# Data for crystals of space group C2/m: calculated Young's modulus, density and maximum zone-centre phonon frequency without LO shift

We calculated the Young's modulus, density and maximum zone-centre phonon frequency without LO shift of 10 crystals of space group C2/m with EAM. The calculations were run in LAMMPS 22 Jul 2025, and the results are collected in the table below.

| crystal | Young's modulus (GPa) | density (g/cm³) | max. phonon at Γ, no LO shift (cm⁻¹) |
|---|---|---|---|
| Al6Co | 88 | 3.5 | 337 |
| Co2Ni3Cu | 197 | 8.9 | 313 |
| Fe6Co | 203 | 8.0 | 311 |
| CoNi2Pt | 174 | 13.3 | 294 |
| Al2CuAg2 | 101 | 6.9 | 272 |
| Co2Cu4Ag | 85 | 9.0 | 256 |
| FePd | 144 | 10.2 | 251 |
| Ta3W4 | 293 | 18.2 | 195 |
| CoAgAu2 | 114 | 15.0 | 193 |
| Au4Pd | 90 | 18.0 | 144 |

The density ranges from 3.5 g/cm³ for Al6Co to 18.2 g/cm³ for Ta3W4. Broadly, the maximum zone-centre phonon frequency without LO shift moves against the density: a higher density mostly goes with a lower maximum zone-centre phonon frequency without LO shift. One exception is Co2Ni3Cu. Its density is higher than that of Al2CuAg2 (8.9 g/cm³ against 6.9 g/cm³), yet its maximum zone-centre phonon frequency without LO shift is higher (313 cm⁻¹ against 272 cm⁻¹). CoNi2Pt and Co2Cu4Ag likewise go against the tendency. Of the two, CoNi2Pt has the higher density (13.3 g/cm³, compared with 9.0 g/cm³ for Co2Cu4Ag), and still its maximum zone-centre phonon frequency without LO shift of 294 cm⁻¹ is higher than the 256 cm⁻¹ of Co2Cu4Ag.